**Crystals of space group P6/mmm: formation energy and shear modulus**

For 11 crystals of space group P6/mmm, the table gives the formation energy and shear modulus as calculated with r2SCAN using VASP.

```
crystal    formation energy (eV/atom)  shear modulus (GPa)
YGa2                           -0.787                 63.5
TiB2                           -1.105                267.1
TaSi2                           0.087                 51.2
MoB2                           -0.267                169.2
SrHg2                          -0.561                 15.6
HfB2                           -1.084                253.2
VB2                            -0.770                254.3
CoSn                            0.033                 81.4
ThLaRu6B4                      -0.502                103.4
ZrB2                           -1.067                238.5
ScB2                           -0.901                202.6
```

At 267.1 GPa, the shear modulus of TiB2 is the highest in the table. That of SrHg2, at 15.6 GPa, is the lowest. Crystals with a higher formation energy tend to have a lower shear modulus, though not in every case. One exception is MoB2. It has a higher formation energy than YGa2, -0.267 eV/atom against -0.787 eV/atom, but a higher shear modulus, 169.2 GPa against 63.5 GPa. CoSn and SrHg2 form a further exception: CoSn has the higher formation energy (0.033 eV/atom against -0.561 eV/atom), yet its shear modulus is higher than that of SrHg2 (81.4 GPa against 15.6 GPa).